The table lists the density of states near the Fermi level and work function of 14 films with (100) faces. We calculate all values with PBE in GPAW 26.7.0.

```json
[
  {"crystal": "Ti3NbN4(100)", "crystal structure": "I4/mmm", "film": "4.3 Å", "DOS within 0.2 eV of the Fermi level (states/eV per atom)": 0.525, "work function (eV)": 2.692},
  {"crystal": "CaYAgGe(100)", "crystal structure": "C2/m", "film": "16.6 Å", "DOS within 0.2 eV of the Fermi level (states/eV per atom)": 0.630, "work function (eV)": 2.892},
  {"crystal": "NbO2(100)", "crystal structure": "C2/m", "film": "6.2 Å", "DOS within 0.2 eV of the Fermi level (states/eV per atom)": 0.535, "work function (eV)": 2.913},
  {"crystal": "ZrTi5N6(100)", "crystal structure": "C2/m", "film": "19.5 Å", "DOS within 0.2 eV of the Fermi level (states/eV per atom)": 0.457, "work function (eV)": 2.980},
  {"crystal": "TiMoN(100)", "crystal structure": "I-4m2", "film": "8.5 Å", "DOS within 0.2 eV of the Fermi level (states/eV per atom)": 0.754, "work function (eV)": 3.717},
  {"crystal": "TiNbB2(100)", "crystal structure": "Pmn2_1", "film": "6.2 Å", "DOS within 0.2 eV of the Fermi level (states/eV per atom)": 0.595, "work function (eV)": 3.850},
  {"crystal": "NbMo5(100)", "crystal structure": "P2/m", "film": "5.5 Å", "DOS within 0.2 eV of the Fermi level (states/eV per atom)": 1.223, "work function (eV)": 3.904},
  {"crystal": "VW(100)", "crystal structure": "Cmmm", "film": "10.8 Å", "DOS within 0.2 eV of the Fermi level (states/eV per atom)": 1.427, "work function (eV)": 4.024},
  {"crystal": "TiAlPdAs(100)", "crystal structure": "Pmn2_1", "film": "3.6 Å", "DOS within 0.2 eV of the Fermi level (states/eV per atom)": 0.736, "work function (eV)": 4.189},
  {"crystal": "Al2Co3Ge(100)", "crystal structure": "–", "film": "8 Å, Ge at the surface", "DOS within 0.2 eV of the Fermi level (states/eV per atom)": 0.942, "work function (eV)": 4.460},
  {"crystal": "NiPtSiGe(100)", "crystal structure": "P2_1", "film": "4.9 Å", "DOS within 0.2 eV of the Fermi level (states/eV per atom)": 0.362, "work function (eV)": 4.667},
  {"crystal": "W2MoSi6(100)", "crystal structure": "C2/m", "film": "17.8 Å", "DOS within 0.2 eV of the Fermi level (states/eV per atom)": 0.255, "work function (eV)": 4.745},
  {"crystal": "TaNi3(100)", "crystal structure": "Pmmn", "film": "8.5 Å", "DOS within 0.2 eV of the Fermi level (states/eV per atom)": 0.711, "work function (eV)": 4.816},
  {"crystal": "WP(100)", "crystal structure": "–", "film": "9 Å, P at the surface", "DOS within 0.2 eV of the Fermi level (states/eV per atom)": 0.562, "work function (eV)": 4.936}
]
```

Sorting the crystals by density of states near the Fermi level does not bring the work function into any clear order. The highest density of states near the Fermi level we find is that of VW(100), 1.427 states/eV per atom, and the lowest density of states near the Fermi level is that of W2MoSi6(100), 0.255 states/eV per atom.